We ran PBE calculations in FLEUR on 15 crystals that contain scandium, and what you see in the table are the resulting minimum direct gap and effective hole mass. Just so it's clear, the relaxation of the structures was done earlier, with PBEsol. Keep in mind that the mean atomic mass comes from the formula, not from the calculations.

```
crystal           structure  minimum direct gap (eV)  mean atomic mass (u)  hole mass (mₑ)
Lu2ScAlO6            P4/mmm                      3.0                  51.8           0.826
Y2ScAlO6             P4/mmm                      2.6                  34.6           0.820
ScAl3N4                P3m1                      3.1                  22.7           1.362
ScAlBi2O6               R-3                      2.7                  58.6           1.344
ScGaO3     cubic perovskite                      2.1                  32.5           0.711
Sc5AlN6                  Cm                      1.6                  28.0           0.371
ScHF2                P4/mmm                      3.1                  21.0           0.674
ScInN2                P-4m2                      2.0                  46.9           1.130
ScAlGaN3               I4mm                      0.8                  30.6           0.332
ScAlO3                  R3m                      4.5                  24.0           0.909
Y6ScGaN8               P2/m                      0.3                  47.5           0.380
Y2ScInN4               R-3m                      1.5                  49.2           0.567
Y2ScGaN4                R3m                      1.4                  43.6           0.603
ScGaSb2                P3m1                      0.7                  89.5           0.229
Sc5In2N7               C2/m                      1.3                  39.5           0.531
```

The minimum direct gap spans from 0.3 eV for Y6ScGaN8 up to 4.5 eV for ScAlO3. Now compare minimum direct gap with effective hole mass: crystals with a larger minimum direct gap mostly have a larger effective hole mass too.

Against the trend, ScHF2 has a larger minimum direct gap than ScInN2, 3.1 eV against 2.0 eV, and an effective hole mass that is smaller, 0.674 mₑ against 1.130 mₑ. Take the 5 crystals that contain gallium. Their mean minimum direct gap is 1.1 eV. For the remaining crystals it's 2.5 eV.